Using r2SCAN as implemented in VASP 6.6.1, we obtain the densities of states near the Fermi level of 11 crystals of space group P3m1, shown in the table. Before these calculations, the crystal structures are relaxed with PBEsol. We take the mean atomic mass from the formula, so it does not depend on the calculations.

```
crystal	mean atomic mass (u)	DOS within 0.2 eV of the Fermi level (states/eV per atom)
Al2GaCo2	48.31	0.768
TiMoSeS	63.71	0.658
CoNiRuGe6	72.72	0.407
Hg2BiI	184.26	0.399
Ti3Ta3C4	73.45	0.394
Hg2SbI	162.46	0.343
Hg2AsI	150.75	0.280
Al2GaCu2	50.16	0.270
MoSi3C4	28.53	0.234
GaIn2SbP2	80.51	0.070
CdSnTeSe	109.42	0.040
```

No consistent trend links the mean atomic mass to the density of states near the Fermi level among the crystals listed. The highest density of states near the Fermi level belongs to Al2GaCo2, with 0.768 states/eV per atom. At the other end, the density of states near the Fermi level of CdSnTeSe is lowest, with 0.040 states/eV per atom. Along Hg2AsI 0.280 states/eV per atom, Hg2SbI 0.343 states/eV per atom, Hg2BiI 0.399 states/eV per atom, one element descends its group and the density of states near the Fermi level rises with each step.